**Elastic constant C13 and Debye temperature: results for crystals of space group R-3m**

Here are the calculated elastic constant C13 and Debye temperature of 8 crystals of space group R-3m. Method: PBEsol, run in VASP. Unlike the other columns, the mean atomic mass follows directly from the formula.

```
crystal  mean atomic mass (u)  C13 (GPa)  elastic Debye temperature (K)
MgZrN2                  35.89      71.86                            733
MgGeO2                  32.23      97.41                            543
LiInO2                  38.44      42.48                            425
Y2Ni3S2                 59.72      67.70                            348
K3Cu3P2                 46.23      22.16                            239
LiYTe2                  87.76      20.80                            224
InAgSe2                 95.16      58.73                            197
RbN3                    31.87      14.44                            154
```

In most cases, the crystal with the higher elastic constant C13 also has the higher Debye temperature. InAgSe2 is an exception. Its elastic constant C13 is higher than that of K3Cu3P2 (58.73 GPa against 22.16 GPa), but its Debye temperature is lower (197 K against 239 K). Of all crystals here, MgGeO2 has the highest elastic constant C13 (97.41 GPa) and RbN3 the lowest elastic constant C13 (14.44 GPa).